**Computed bulk modulus and elastic constant C33 of selected crystals of two elements**

The table below lists the bulk modulus and elastic constant C33 of 7 crystals of two elements. All values were calculated with LAK in VASP.

<table>
<tr><th>crystal</th><th>bulk modulus (GPa)</th><th>C33 (GPa)</th></tr>
<tr><td>Mg3As2 (P-3m1)</td><td>58.02</td><td>105.7</td></tr>
<tr><td>AlAs (wurtzite)</td><td>72.94</td><td>162.4</td></tr>
<tr><td>AlP (wurtzite)</td><td>90.17</td><td>192.4</td></tr>
<tr><td>Si3Sn (P-4m2)</td><td>77.08</td><td>137.9</td></tr>
<tr><td>GaP (wurtzite)</td><td>96.87</td><td>240.8</td></tr>
<tr><td>Mg3Sb2 (P-3m1)</td><td>43.04</td><td>84.0</td></tr>
<tr><td>InP (wurtzite)</td><td>66.28</td><td>143.0</td></tr>
</table>

At the two ends of the range in bulk modulus are GaP, with 96.87 GPa, and Mg3Sb2, with 43.04 GPa. In most cases, a higher bulk modulus goes together with a higher elastic constant C33. A comparison of Si3Sn with AlAs runs against this tendency: Si3Sn has a higher bulk modulus (77.08 GPa against 72.94 GPa), and yet its elastic constant C33, 137.9 GPa, is lower than the 162.4 GPa of AlAs. The series AlP 90.17 GPa, GaP 96.87 GPa, InP 66.28 GPa differs in a single element, taken from successive rows of one group, yet the bulk modulus shows no steady trend along it. The mean bulk modulus is 84.44 GPa for the 3 crystals that contain phosphorus and 62.77 GPa for all other entries.